The table lists change in volume per atom, distance to the site's neighbours and maximum gap near the Fermi level for 12 germanium-doped crystals that contain oxygen. All values were calculated with r2SCAN+rVV10 in the unnamed plane-wave code.

```
crystal   crystal structure                      defect  change in volume (%)  mean distance to neighbours (Å)  max. gap near the Fermi level (eV)
SiO2                   Ibam  Ge-doped, cell of 54 atoms                 0.571                            1.718                               6.163
Y2Si2O7              P2_1/m  Ge-doped, cell of 44 atoms                 0.849                            1.743                               5.506
Al2PbO4                Ama2  Ge-doped, cell of 42 atoms                 0.379                            1.751                               4.141
AlAgO2               Pna2_1  Ge-doped, cell of 32 atoms                 1.768                            1.755                               1.058
GaBO3                  R-3c  Ge-doped, cell of 40 atoms                 3.214                            1.769                               3.208
LaNbO4               I4_1/a  Ge-doped, cell of 48 atoms                −0.451                            1.778                               4.482
Zn2GaNO2             Cmc2_1  Ge-doped, cell of 36 atoms                 0.748                            1.831                               1.461
Ca2SnO4                Pbam  Ge-doped, cell of 56 atoms                −1.198                            1.966                               3.455
YAlO3                  Pnma  Ge-doped, cell of 40 atoms                 2.546                            2.031                               4.080
AlGa3O6                  R3  Ge-doped, cell of 40 atoms                 1.201                            2.049                               3.572
In2Si2O7               C2/m  Ge-doped, cell of 33 atoms                −1.083                            2.106                               2.257
PbTiO3                 P4mm  Ge-doped, cell of 40 atoms                 0.621                            2.542                               1.832
```

Sorting by maximum gap near the Fermi level does not put the change in volume per atom in any clear order. Ge-doped GaBO3 has the largest change in volume per atom in the table, 3.214 %. Ge-doped Ca2SnO4 has the smallest change in volume per atom, −1.198 %. Split the table by whether the crystals contain gallium. The 3 that do have a mean change in volume per atom of 1.721 %. The others average 0.445 %.